**Calculated volume per atom, Poisson's ratio and Debye temperature for crystals that contain selenium**

The 13 crystals that contain selenium in the table below are compared by their volume per atom, Poisson's ratio and Debye temperature. Every entry is a calculated value, obtained with r2SCAN as implemented in the unnamed plane-wave code.

\begin{tabular}{lrrrr}
\hline
crystal & structure & volume per atom (Å³) & Poisson's ratio & elastic Debye temperature (K) \\
\hline
Hg3TeSeS & P3m1 & 30.2 & 0.369 & 143.03 \\
In2Ag2TeSe3 & Fmm2 & 29.4 & 0.370 & 168.64 \\
Pb4Se3S & Pm-3m & 28.8 & 0.264 & 208.35 \\
Cd6Se5S & R3 & 28.3 & 0.368 & 184.83 \\
Cd2HgSe2S & P3m1 & 27.9 & 0.371 & 174.22 \\
Hg4SeS3 & Cm & 26.9 & 0.383 & 152.41 \\
In2CuAsSe2 & I-4m2 & 25.9 & 0.319 & 235.66 \\
Sn3SeS2 & P-3m1 & 25.4 & 0.261 & 273.26 \\
In4Cu4Te3SeS4 & P1 & 24.8 & 0.327 & 235.78 \\
Mg3Te2Se & Immm & 24.4 & 0.224 & 319.85 \\
Zn4TeSe3 & P3m1 & 24.2 & 0.298 & 262.07 \\
ZnSe & R3m & 22.7 & 0.302 & 278.66 \\
Ge2SeS3 & R-3m & 20.5 & 0.248 & 341.45 \\
\hline
\end{tabular}

A higher Debye temperature usually goes along with a lower Poisson's ratio, although the pattern is not strict. One departure from the rule concerns Cd2HgSe2S and Hg3TeSeS. Although Cd2HgSe2S has the higher Debye temperature (174.22 K, compared with 143.03 K), its Poisson's ratio of 0.371 is higher than the 0.369 of Hg3TeSeS.

The comparison of In4Cu4Te3SeS4 with Pb4Se3S yields a further exception. Here In4Cu4Te3SeS4 shows the higher Debye temperature, 235.78 K against 208.35 K for Pb4Se3S, and still its Poisson's ratio is higher, namely 0.327 rather than 0.264. Of all the entries, Hg4SeS3 shows the highest Poisson's ratio and Mg3Te2Se the lowest: 0.383 against 0.224. Averaged over the 3 crystals that contain mercury, the Poisson's ratio is 0.374. For the remainder, the average is 0.298.

These calculations do not reveal whether each crystal can be made in practice. Some of the structures considered here are purely hypothetical.